Calculated formation energy, elastic constant C13 and mean nearest-neighbour distance of crystals of space group P3m1

Listed here are 9 crystals of space group P3m1 together with their formation energy, elastic constant C13 and mean nearest-neighbour distance, each obtained from a PET-OMat-S calculation in UPET.

| crystal | formation energy (eV/atom) | C13 (GPa) | mean nearest-neighbour distance (Å) |
|---|---|---|---|
| Hf2GeSn | 0.37 | 60.6 | 2.8587 |
| CdAg2Au | −0.05 | 69.7 | 2.9267 |
| Fe2Co7Pd | 0.07 | 73.0 | 2.4735 |
| InAg2Au | 0.00 | 73.2 | 2.8971 |
| GaB2SbN2 | 0.32 | 90.1 | 1.8273 |
| ScAl4BN6 | −1.22 | 100.3 | 1.8356 |
| Ni7Pd2Sn3 | −0.18 | 103.3 | 2.5466 |
| CoPtRuSi6 | −0.40 | 144.1 | 2.3654 |
| ZrNb4AlN6 | −1.09 | 219.1 | 2.1828 |

Where the elastic constant C13 is higher, the formation energy is mostly lower. Not every pair follows the pattern. For GaB2SbN2 and CdAg2Au, the elastic constants C13 are 90.1 GPa and 69.7 GPa, so GaB2SbN2 has the higher elastic constant C13, yet the formation energies are 0.32 eV/atom and −0.05 eV/atom, and the formation energy of GaB2SbN2 is the higher one. Likewise, CoPtRuSi6 has a higher elastic constant C13 than ScAl4BN6 (144.1 GPa and 100.3 GPa), and yet the formation energy of CoPtRuSi6, −0.40 eV/atom, is higher than that of ScAl4BN6, −1.22 eV/atom. Averaged over the 3 crystals that contain nitrogen, the elastic constant C13 is 136.5 GPa, compared with 87.3 GPa for the rest.